Calculated volume per atom, formation energy and density for crystals of four elements

This table covers 13 crystals of four elements. It shows volume per atom, formation energy and density. Each value is a PBEsol result from VASP 6.6.1.

```json
[
  {"crystal": "CoNiIrW", "structure": "Pmmm", "volume per atom (Å³)": 12.466, "formation energy (eV/atom)": -0.1237, "density (g/cm³)": 16.4},
  {"crystal": "Ta4V6SiSn", "structure": "P-3m1", "volume per atom (Å³)": 14.985, "formation energy (eV/atom)": -0.2202, "density (g/cm³)": 10.9},
  {"crystal": "Mg2TaBiN4", "structure": "I-4m2", "volume per atom (Å³)": 12.007, "formation energy (eV/atom)": -0.5164, "density (g/cm³)": 8.5},
  {"crystal": "Ti4FeCuIr2", "structure": "R-3m", "volume per atom (Å³)": 13.981, "formation energy (eV/atom)": -0.6006, "density (g/cm³)": 10.3},
  {"crystal": "CuBiSeO", "structure": "P4/nmm", "volume per atom (Å³)": 16.886, "formation energy (eV/atom)": -0.7120, "density (g/cm³)": 9.0},
  {"crystal": "Ba3SrBiSb", "structure": "Imm2", "volume per atom (Å³)": 41.673, "formation energy (eV/atom)": -0.8426, "density (g/cm³)": 5.5},
  {"crystal": "SrInPb2O6", "structure": "Fm-3m", "volume per atom (Å³)": 15.946, "formation energy (eV/atom)": -0.8798, "density (g/cm³)": 7.4},
  {"crystal": "GaCd4AgO6", "structure": "P2/m", "volume per atom (Å³)": 12.459, "formation energy (eV/atom)": -1.0273, "density (g/cm³)": 8.0},
  {"crystal": "Cs2SnPbI6", "structure": "P4/mmm", "volume per atom (Å³)": 47.335, "formation energy (eV/atom)": -1.1459, "density (g/cm³)": 4.7},
  {"crystal": "K4Li4Se3S", "structure": "I4mm", "volume per atom (Å³)": 23.125, "formation energy (eV/atom)": -1.2267, "density (g/cm³)": 2.7},
  {"crystal": "TiCdTeO2", "structure": "P4/mmm", "volume per atom (Å³)": 17.283, "formation energy (eV/atom)": -1.4865, "density (g/cm³)": 6.1},
  {"crystal": "MgZn3Ge2O8", "structure": "R-3m", "volume per atom (Å³)": 10.303, "formation energy (eV/atom)": -1.8101, "density (g/cm³)": 5.7},
  {"crystal": "ZrPbS2F2", "structure": "P4mm", "volume per atom (Å³)": 16.766, "formation energy (eV/atom)": -2.0261, "density (g/cm³)": 6.6}
]
```

Density and formation energy tend to move together. Where the density is higher, the formation energy is mostly higher. Take ZrPbS2F2 and Cs2SnPbI6. ZrPbS2F2 has the higher density, 6.6 g/cm³ against 4.7 g/cm³. But its formation energy is lower, −2.0261 eV/atom against −1.1459 eV/atom. GaCd4AgO6 and Ba3SrBiSb also break the pattern. GaCd4AgO6 has the higher density, 8.0 g/cm³ against 5.5 g/cm³. Yet its formation energy is lower: −1.0273 eV/atom against −0.8426 eV/atom. Of all the crystals here, CoNiIrW has the highest density. Its value is 16.4 g/cm³. The lowest density is that of K4Li4Se3S, 2.7 g/cm³.

Not all of these crystals may be possible to make. The calculations do not settle this, and some exist only on paper.